Silicon-doped crystals: change in volume per atom and substitution energy

For 16 silicon-doped crystals we calculated change in volume per atom and substitution energy with PBEsol, using the unnamed code, and collected the results in the table.

```
crystal     crystal structure                                                               defect  change in volume (%)  substitution energy (eV)
MgScGaSnN4                 Pm  Si-doped, +3.6% biaxial strain in the (100) plane, cell of 32 atoms                  4.36                     4.067
GaAl3N4                    Pm                                           Si-doped, cell of 32 atoms                  0.18                     2.638
AlNi                CsCl type                                           Si-doped, cell of 32 atoms                  1.25                     2.031
AlGa5P6                  C222                                           Si-doped, cell of 24 atoms                  0.68                     1.748
HgTe              zinc blende                                           Si-doped, cell of 54 atoms                 -1.31                     1.579
Ga2Te3                 I4_1md                                           Si-doped, cell of 30 atoms                 -0.78                     1.353
GaTe                rock salt                                           Si-doped, cell of 54 atoms                 -0.20                     0.810
GaIn3BiAs3               Amm2                                           Si-doped, cell of 32 atoms                 -0.83                     0.755
In2CS                    P3m1   Si-doped, +1% biaxial strain in the (0001) plane, cell of 36 atoms                 -0.55                     0.598
Sc4Ge3                  I-43d                                           Si-doped, cell of 28 atoms                 -0.23                     0.288
HfTiGa4                 I-4m2                                           Si-doped, cell of 24 atoms                 -0.39                     0.164
NbAl3                  I4/mmm                                           Si-doped, cell of 36 atoms                 -0.61                     0.142
Sc6In2O                 Fm-3m                                           Si-doped, cell of 36 atoms                 -1.42                    -0.158
Mn2Ge                P6_3/mmc                                           Si-doped, cell of 36 atoms                 -0.61                    -0.671
CuIrGeS4                 Imma                                           Si-doped, cell of 28 atoms                 -1.15                    -0.883
InMo6As                  Pm-3                                           Si-doped, cell of 32 atoms                 -1.50                    -2.080
```

In most pairs, the crystal with the higher substitution energy also has the larger change in volume per atom. Compare Si-doped HgTe with Si-doped HfTiGa4. With 1.579 eV, Si-doped HgTe has a higher substitution energy than Si-doped HfTiGa4 (0.164 eV), and still its change in volume per atom of -1.31 % is smaller than that of Si-doped HfTiGa4, which is -0.39 %. We find a further exception in Si-doped Ga2Te3 and Si-doped Sc4Ge3. Here Si-doped Ga2Te3 has the higher substitution energy, 1.353 eV versus 0.288 eV, while its change in volume per atom of -0.78 % is smaller than the value of -0.23 % for Si-doped Sc4Ge3. The 3 crystals that contain scandium have a mean change in volume per atom of 0.90 %. The others average -0.45 %. No crystal here exceeds the change in volume per atom of Si-doped MgScGaSnN4, which is 4.36 %, and none falls below that of Si-doped InMo6As, which is -1.50 %.

All defects here are neutral. Their energies are given for atoms exchanged with the pure elements.